Calculated mean nearest-neighbour distance and effective electron mass of crystals of space group R3 that contain oxygen

For this entry we calculated the mean nearest-neighbour distance and effective electron mass of 13 crystals of space group R3 that contain oxygen, using WC as implemented in SIESTA 5.4.2.

| crystal | mean nearest-neighbour distance (Å) | electron mass (mₑ) |
|---|---|---|
| HfZn2SiO6 | 1.866 | 0.35 |
| AlGa2InO6 | 1.943 | 0.24 |
| Ag6AsPO6 | 1.960 | 0.98 |
| ScAl2BiO6 | 1.962 | 0.54 |
| ScAlGaInO6 | 1.971 | 0.35 |
| NaLiNb2O6 | 1.972 | 1.27 |
| LiTaNbAgO6 | 1.987 | 1.33 |
| KLiNb2O6 | 2.001 | 1.18 |
| TaNbAg2O6 | 2.034 | 0.55 |
| Hf2ZnCdO6 | 2.053 | 0.41 |
| KNaNb2O6 | 2.073 | 0.56 |
| ZnCdSn2O6 | 2.079 | 0.16 |
| GaBi3O6 | 2.136 | 1.16 |

Do not look for a trend between the effective electron mass and the mean nearest-neighbour distance here, because the table does not show one. Of all the entries, GaBi3O6 has the largest mean nearest-neighbour distance, at 2.136 Å, and HfZn2SiO6 has the smallest, at 1.866 Å.